Crystals that contain niobium: mean nearest-neighbour distance, formation energy and density of states near the Fermi level

Below are mean nearest-neighbour distance, formation energy and density of states near the Fermi level of 15 crystals that contain niobium. All values come from PBEsol calculations in GPAW 26.7.0.

| crystal | structure | mean nearest-neighbour distance (Å) | formation energy (eV/atom) | DOS within 0.2 eV of the Fermi level (states/eV per atom) |
|---|---|---|---|---|
| TaNbIr2 | P4/mmm | 2.781 | -0.5565 | 0.77 |
| TaNbAl6 | P-6m2 | 2.776 | -0.1926 | 0.48 |
| Nb2CuRu | I4/mmm | 2.743 | -0.0521 | 0.77 |
| NbWMo2 | Imm2 | 2.729 | -0.0881 | 0.46 |
| TaNbAs2 | P3m1 | 2.595 | 0.1173 | 1.18 |
| Nb3Al2Mo3 | R32 | 2.584 | -0.2291 | 0.95 |
| TiNbSiGe | Pmmm | 2.581 | -0.4489 | 0.56 |
| ZrNb3Si4 | Pm | 2.519 | -0.7204 | 0.52 |
| Ta2NbMoP4 | P3m1 | 2.493 | -0.9673 | 0.32 |
| Ta2NbMoP4 | Pmm2 | 2.485 | -0.9722 | 0.32 |
| TaNbMoC3 | P3m1 | 2.196 | -0.4114 | 0.46 |
| BaCaZrNbO6 | F-43m | 2.187 | -3.0734 | 0.20 |
| TaNbV2C4 | P4/mmm | 2.145 | -0.5127 | 0.50 |
| SrNbO3 | P4/mbm | 2.145 | -2.9491 | 0.25 |
| NbVN2 | P-3m1 | 2.108 | -1.1725 | 0.44 |

Crystals with a higher formation energy mostly have a higher density of states near the Fermi level. NbWMo2 departs from this. Its formation energy is higher than that of TaNbIr2 (-0.0881 eV/atom against -0.5565 eV/atom), yet its density of states near the Fermi level is lower (0.46 states/eV per atom against 0.77 states/eV per atom).